# Results for crystals of space group R-3m: volume per atom, longitudinal speed of sound, bulk modulus and maximum zone-centre phonon frequency without LO shift

Below are calculated values for 9 crystals of space group R-3m. The table gives the volume per atom, longitudinal speed of sound, bulk modulus and maximum zone-centre phonon frequency without LO shift, computed with MACE-MPA-0 in MACE 0.3.16.

| crystal | volume per atom (Å³) | longitudinal speed of sound (km/s) | bulk modulus (GPa) | max. phonon at Γ, no LO shift (cm⁻¹) |
|---|---|---|---|---|
| Cd3BiO8 | 18.76 | 2.970 | 25 | 484 |
| Cd2SeS | 22.25 | 4.015 | 64 | 202 |
| CaMgS2 | 20.46 | 6.841 | 66 | 298 |
| Th2Zn17 | 16.57 | 4.333 | 91 | 217 |
| Mg3ZnO4 | 9.77 | 7.995 | 154 | 579 |
| CoCu | 11.45 | 5.591 | 175 | 251 |
| Sc5Al2N7 | 10.64 | 9.863 | 214 | 684 |
| Zr2W3N5 | 11.17 | 4.951 | 226 | 519 |
| Co2RhIr | 12.98 | 5.720 | 249 | 232 |

Co2RhIr has the highest bulk modulus in the table, 249 GPa. Cd3BiO8 has the lowest, 25 GPa. The bulk modulus and the volume per atom tend to move in opposite directions. A higher bulk modulus usually comes with a smaller volume per atom. Co2RhIr and Mg3ZnO4 break the tendency. With 249 GPa, Co2RhIr has a higher bulk modulus than Mg3ZnO4, which has 154 GPa. Yet the volume per atom of Co2RhIr, 12.98 Å³, is larger than that of Mg3ZnO4, 9.77 Å³.